**Mean nearest-neighbour distance and density of crystals that contain iridium**

The numbers in this table are calculated, not measured: mean nearest-neighbour distance and density for 11 crystals that contain iridium, from PET-OMAD-S runs in UPET. For the mean atomic mass, the formula is all we need, so it isn't a result of the calculations.

\begin{tabular}{lrrrr}
\hline
crystal & structure & mean nearest-neighbour distance (Å) & density (g/cm³) & mean atomic mass (u) \\
\hline
KIr4O8 & I4/m & 2.0495 & 9.930 & 72.00 \\
Ni2Ir2SiGe3 & Pm & 2.3748 & 11.159 & 93.48 \\
Ir2SiGe & Pmn2\_1 & 2.4430 & 13.708 & 121.29 \\
LiTiIr2 & Heusler & 2.5788 & 13.812 & 109.81 \\
IrMoSiGe & Pmm2 & 2.5909 & 11.670 & 97.22 \\
Ir3Ru4 & P3m1 & 2.6393 & 17.098 & 140.13 \\
La2AuIrSi2 & Imm2 & 2.6432 & 9.090 & 120.53 \\
AgIrRu2 & Pmm2 & 2.6443 & 14.632 & 125.56 \\
AgIr & P4/mmm & 2.6880 & 16.367 & 150.05 \\
RhIr3 & C2/m & 2.6903 & 20.295 & 169.89 \\
PtIrRuMo3 & Amm2 & 2.7140 & 14.688 & 129.37 \\
\hline
\end{tabular}

Mean atomic mass and mean nearest-neighbour distance tend to go up together here: where the mean atomic mass is higher, the mean nearest-neighbour distance is mostly larger as well. Ir2SiGe and IrMoSiGe don't fit this. The mean atomic mass of Ir2SiGe is higher (121.29 u vs. 97.22 u), but its mean nearest-neighbour distance of 2.4430 Å is smaller than the 2.5909 Å of IrMoSiGe.